# Overview of exciton binding energy and refractive index at 589 nm with excitons for crystals that contain tin

I've put the exciton binding energy and refractive index at 589 nm with excitons of 10 crystals that contain tin into the table below. The figures come from G0W0+BSE calculations run in VASP. I should mention that the crystal structures were relaxed beforehand with HSE06, not with the method used here. The mean atomic mass isn't a calculated result, of course: it follows directly from the formula.

| crystal | binding energy of the lowest direct exciton (eV) | refractive index at 589 nm, with excitons | mean atomic mass (u) |
|---|---|---|---|
| SnSiO4 (F-43m) | 1.818 | 1.4 | 35.13 |
| Ba2TiSnO6 (P4mm) | 0.855 | 2.2 | 53.72 |
| Ba2TiSnO6 (Fm-3m) | 0.736 | 2.3 | 53.72 |
| Li2SnF6 (P321) | 2.655 | 1.4 | 27.40 |
| Li8ZrSnO8 (Amm2) | 1.376 | 1.8 | 21.86 |
| Li8TiSnO8 (Amm2) | 1.512 | 1.8 | 19.45 |
| Li8GeSnO8 (Amm2) | 1.315 | 1.7 | 20.83 |
| Li8SiSnO8 (Amm2) | 1.405 | 1.7 | 18.35 |
| Ba2ZrSnO6 (Fm-3m) | 0.683 | 2.0 | 58.06 |
| BaSnPbO4 (Cmc2_1) | 0.611 | 2.3 | 75.32 |

On the whole, crystals with a higher refractive index at 589 nm with excitons have a smaller exciton binding energy, though not without exceptions. Take Li8TiSnO8 and Li8GeSnO8, which do not fit: the refractive index at 589 nm with excitons of Li8TiSnO8 is higher (1.8, against 1.7 for Li8GeSnO8), whilst its exciton binding energy is larger (1.512 eV, against 1.315 eV). Averaged over the 4 crystals that contain barium, the refractive index at 589 nm with excitons is 2.2. For the others it is 1.6.